### A comparison of refractive indices at 589 nm with excitons across crystals that contain aluminium

The following table lists 9 crystals that contain aluminium together with their refractive indices at 589 nm with excitons, values that were obtained from HSE06+BSE calculations carried out in VASP. The geometries were not relaxed anew here, but taken from an earlier relaxation with HSE06. Whereas the other quantities were calculated, the mean atomic mass is obtained directly from the formula of each crystal.

```
crystal	refractive index at 589 nm, with excitons	mean atomic mass (u)
AlAgS2 (I-42d)	2.5	49.74
ScAlIn2O6 (C2/m)	2.2	39.76
Y2ScAlO6 (C2/m)	2.1	34.57
ScAlGa2O6 (C2/m)	2.1	30.74
ScAlO3 (R-3c)	2.1	23.99
ScAl3N4 (Amm2)	2.3	22.74
AlN (rock salt)	2.4	20.49
Al2O3 (R-3c)	1.8	20.39
AlB2N3 (P-4m2)	2.2	15.10
```

In this table, the refractive index at 589 nm with excitons and the mean atomic mass do not appear to be related in any clear way.